Crystals that contain germanium and their band gaps

This page gathers band gaps for 9 crystals that contain germanium. None of these numbers are measured. They come from LDA calculations run in Quantum ESPRESSO 7.5. Before running these calculations, we relaxed all structures with PBEsol. The mean atomic mass in the table is not a calculated result. It follows directly from the formula.

\begin{tabular}{lrrr}
\hline
crystal & structure & band gap (eV) & mean atomic mass (u) \\
\hline
Si5GeN8 & R-3m & 2.3 & 23.2 \\
Ag2GeO3 & Cmc2\_1 & 0.0 & 56.1 \\
GeTe & rock salt & 0.2 & 100.1 \\
ZnCdGeO4 & Pmc2\_1 & 1.0 & 44.9 \\
SiGe & P3m1 & 0.4 & 50.4 \\
SiGe2PbN4O2 & P1 & 1.5 & 46.9 \\
TiW2Si5Ge & I4mm & 0.0 & 69.8 \\
SiGe & C2/m & 0.4 & 50.4 \\
MgGeO3 & Cm & 0.3 & 29.0 \\
\hline
\end{tabular}

On the whole, a larger band gap goes with a lower mean atomic mass in this table. Expect some exceptions. Compare SiGe2PbN4O2 with MgGeO3: SiGe2PbN4O2 has a larger band gap (1.5 eV versus 0.3 eV), and still its mean atomic mass of 46.9 u is higher than the 29.0 u of MgGeO3.